We ran PBEsol calculations in Quantum ESPRESSO for 13 point defects in crystals that contain zinc. The table gives the resulting change in volume per atom and distance to the site's neighbours for each of them.

| crystal | crystal structure | defect | change in volume (%) | mean distance to neighbours (Å) |
|---|---|---|---|---|
| InGaZnO4 | R3m | Ge-doped, cell of 28 atoms | 1.163 | 1.8796 |
| MgZn4O5 | Imm2 | 12.5% Fe | 0.522 | 1.9508 |
| ZnCdO2 | P3m1 | 12.5% N | -0.501 | 1.9963 |
| ZnSnO3 | R-3 | Ga-doped, cell of 40 atoms | 0.422 | 2.0594 |
| ZnIn4CdO8 | F-43m | 6.25% N | 0.392 | 2.1543 |
| MgZn5S6 | P3m1 | 6.67% Ga | 1.316 | 2.4532 |
| LiZnP | half-Heusler | 6.25% Ga | 0.834 | 2.4937 |
| ZnNi | P4/mmm | 25% Fe | 1.605 | 2.5464 |
| Zn3Hg3Te5S | P3m1 | 11.1% Cu | -1.157 | 2.5642 |
| Zn3HgTe4 | Amm2 | 25% Sb | -1.532 | 2.6568 |
| ZnCd2Hg2Te5 | R3m | 20% Sb | -1.106 | 2.6866 |
| LiZnSb | P6_3mc | In-doped, cell of 24 atoms | 3.379 | 2.9465 |
| YZn | CsCl type | Li-doped, cell of 32 atoms | 0.595 | 3.1025 |

In this table, the distance to the site's neighbours and the change in volume per atom show no clear relation. Although ZnNi with 25% Fe and Zn3Hg3Te5S with 11.1% Cu are close in distance to the site's neighbours, at 2.5464 Å and 2.5642 Å, their change in volume per atom is quite different (1.605 % and -1.157 %).